### The densities of crystals of three elements

Calculations with LDA in VASP 6.6.1 gave the densities of 12 crystals of three elements. These values are collected in the table. The mean atomic mass comes from the formula alone. No calculation is needed for it.

```
crystal         structure  density (g/cm³)  mean atomic mass (u)
InW2O6              Fm-3m              8.3                 64.28
TaVN2              P4/mmm             11.4                 64.98
SrSnP              P4/nmm              4.9                 79.10
LuMnIn              P-6m2              9.6                114.91
GaInAs2              Ima2              5.6                 83.60
LiNO3                R-3c              2.6                 13.79
Ca3SbP              Pm-3m              3.1                 54.59
AgInTe2             I-42d              6.2                119.47
GaAlN2               P3m1              4.8                 31.18
SrIrTe3  cubic perovskite              7.6                132.53
ScAl3N4                P1              3.4                 22.74
K3YF6               Fm-3m              2.9                 32.02
```

The density ranges from 2.6 g/cm³ for LiNO3 to 11.4 g/cm³ for TaVN2. The mean atomic mass tends to follow the density. It is mostly higher where the density is higher. TaVN2 is an exception. Its density is higher than that of AgInTe2, 11.4 g/cm³ against 6.2 g/cm³. Yet its mean atomic mass is lower, 64.98 u against 119.47 u. Compared with TaVN2, AgInTe2 has heavier atoms. It is nevertheless the less dense crystal. Its atoms are spread out more, at 31.9 Å³ per atom against 9.4 Å³. Density depends on mean atomic mass and volume per atom, and here the volume dominates. The tendency fails for InW2O6 and GaInAs2 too. With 8.3 g/cm³ against 5.6 g/cm³, InW2O6 has the higher density. Its mean atomic mass, 64.28 u, is lower than the 83.60 u found for GaInAs2. The atoms of GaInAs2 are heavier than those of InW2O6. GaInAs2 is still less dense. The reason is space. Its volume per atom is 24.7 Å³, while that of InW2O6 is 12.8 Å³. Density is mass per atom over volume per atom, so the larger volume wins.